Mean nearest-neighbour distance and surface energy across films with (100) faces that contain silver

This covers 11 films with (100) faces that contain silver. The mean nearest-neighbour distance and surface energy in the table were all obtained from EAM calculations in LAMMPS.

```
crystal        crystal structure    film  mean nearest-neighbour distance (Å)  surface energy (J/m²)
Ag(100)                     C2/m   5.9 Å                               2.8007                   1.08
TiAg(100)                 P4/nmm   8.7 Å                               2.8447                   1.30
Al3Ag(100)                  C2/m  14.3 Å                               2.8196                   0.96
NiCu2Ag(100)               I-4m2   5.5 Å                               2.5767                   1.34
Ag5Au4(100)               I4/mmm   8.6 Å                               2.7789                   1.05
Ag8Au(100)                I4/mmm  17.2 Å                               2.8392                   1.05
Ag3Pd(100)                I4/mmm   6.2 Å                               2.7870                   1.10
AlAg(100)                   P2/m   3.7 Å                               2.7739                   1.22
Co2Cu4Ag(100)               C2/m  15.8 Å                               2.5164                   1.80
Al5Ag(100)                  C2/m  14.1 Å                               2.8285                   0.98
AgAu2Pt3(100)                 C2   7.0 Å                               2.7005                   1.39
```

Of all the crystals listed, TiAg(100) has the largest mean nearest-neighbour distance and Co2Cu4Ag(100) the smallest mean nearest-neighbour distance: 2.8447 Å and 2.5164 Å, respectively. As a rule, a larger mean nearest-neighbour distance goes along with a lower surface energy in this table, though it doesn't hold for every pair. One exception is TiAg(100) compared with Ag5Au4(100): the mean nearest-neighbour distance of TiAg(100) is larger (2.8447 Å against 2.7789 Å), but its surface energy is higher, at 1.30 J/m² against 1.05 J/m².